Below are 6 films with (110) faces. For each, mean nearest-neighbour distance and surface energy were computed with PBE in GPAW.

| crystal | crystal structure | film | mean nearest-neighbour distance (Å) | surface energy (J/m²) |
|---|---|---|---|---|
| ScAg(110) | CsCl type | 7.3 Å | 2.900 | 1.1 |
| Li3Hg(110) | Fm-3m | 4.6 Å | 2.847 | 0.6 |
| GePb(110) | zinc blende | 18.2 Å | 2.776 | 0.5 |
| Al3Co(110) | P4/mmm | 5.8 Å | 2.525 | 1.6 |
| TiPtSi(110) | half-Heusler | 4.2 Å | 2.440 | 1.9 |
| ZrHfC2(110) | P4/mmm | 7.0 Å | 2.283 | 1.7 |

ScAg(110) has the largest mean nearest-neighbour distance in the table, 2.900 Å. ZrHfC2(110) has the smallest mean nearest-neighbour distance, 2.283 Å. Surface energy and mean nearest-neighbour distance run in opposite directions, as a rule. A higher surface energy mostly comes with a smaller mean nearest-neighbour distance. ScAg(110) and GePb(110) go against this. ScAg(110) has the higher surface energy (1.1 J/m² against 0.5 J/m²) but the larger mean nearest-neighbour distance (2.900 Å against 2.776 Å).